# Crystals that contain oxygen: density and band gap

The table below lists density and band gap for 17 crystals that contain oxygen, all calculated with r2SCAN+SOC in the unnamed code.

| crystal | structure | density (g/cm³) | band gap (eV) |
|---|---|---|---|
| TiSi2O6 | C222 | 2.4 | 4.7 |
| Na3VO4 | I-42m | 2.6 | 4.3 |
| Li7SbO6 | R3 | 3.4 | 4.6 |
| ScNbO4 | P2/c | 4.8 | 4.0 |
| Ti4O | Pm-3m | 4.8 | 0.0 |
| BaNaZr2O6 | P4/mmm | 5.0 | 0.0 |
| KZr2BiO6 | Fm-3m | 6.2 | 0.7 |
| Sr2LiReO6 | Fm-3m | 6.4 | 2.1 |
| RbBiO2 | R-3m | 7.3 | 0.8 |
| ReO3 | ReO3 type | 7.4 | 0.0 |
| HfSnO4 | I4_1/amd | 7.7 | 3.1 |
| NiPdO2 | R-3m | 7.7 | 0.0 |
| HfO2 | I4/m | 8.2 | 4.4 |
| Ba2HfPbO6 | P4/mmm | 8.3 | 0.8 |
| TiSnPb2O6 | Fm-3m | 8.8 | 2.8 |
| Ta2O5 | C2/c | 8.8 | 3.6 |
| ZrHf3O8 | I-42m | 9.4 | 5.0 |

Density and band gap look unrelated in this set, at least as far as we can tell from the table. Among the crystals, 4 contain hafnium. Their mean density is 8.4 g/cm³, against 5.8 g/cm³ for the remaining ones.

These results don't settle whether each crystal can be made. Some of them exist only on paper.